## Mean nearest-neighbour distance and surface energy for a set of films that contain tungsten

For 15 films that contain tungsten, the table gives mean nearest-neighbour distance and surface energy. The values come from PET-OMat-S calculations run in UPET.

| crystal | crystal structure | film | mean nearest-neighbour distance (Å) | surface energy (J/m²) |
|---|---|---|---|---|
| Ir3W(10-11) | P6_3/mmc | 6.4 Å | 2.6432 | 3.138 |
| NbW2(001) | I4/mmm | 9.7 Å | 2.7005 | 4.169 |
| CoNiW2(110) | Pmmm | 6.5 Å | 2.5729 | 2.529 |
| Zr3Ru2WSi3(010) | Amm2 | 11.9 Å | 2.5746 | 2.258 |
| NbWMo(010) | Fmm2 | 6.8 Å | 2.7249 | 2.772 |
| TaW2Si6(001) | Fmmm | 20.7 Å | 2.6104 | 2.007 |
| TaW2(001) | Fmmm | 6.8 Å | 2.7454 | 3.227 |
| Nb2W5(001) | C2/m | 15.7 Å | 2.7061 | 3.245 |
| WMoSi2Ge2(010) | Amm2 | 9.3 Å | 2.5778 | 1.680 |
| NbWMo2(010) | Cmmm | 4.5 Å | 2.5933 | 2.651 |
| W6Mo(110) | C2/m | 13.0 Å | 2.6679 | 3.386 |
| CoWP(001) | Pnma | 6.7 Å | 2.2661 | 2.358 |
| Ta2W2CN3(11-20) | P3m1 | 7.3 Å | 2.1170 | 2.518 |
| Tl2WCl6(110) | Fm-3m | 10.7 Å | 2.5950 | 0.047 |
| IrWO5(010) | Amm2 | 7.8 Å | 1.8939 | 0.596 |

The largest mean nearest-neighbour distance in the table belongs to TaW2(001), at 2.7454 Å, and the smallest to IrWO5(010), at 1.8939 Å. Crystals with a larger mean nearest-neighbour distance mostly have a higher surface energy as well. The trend does not hold for Tl2WCl6(110) and Ta2W2CN3(11-20). Although the mean nearest-neighbour distance of Tl2WCl6(110) is larger (2.5950 Å versus 2.1170 Å), its surface energy is lower (0.047 J/m² versus 2.518 J/m²). Close in mean nearest-neighbour distance, at 2.5933 Å and 2.5950 Å, the crystals NbWMo2(010) and Tl2WCl6(110) are far apart in surface energy, at 2.651 J/m² and 0.047 J/m².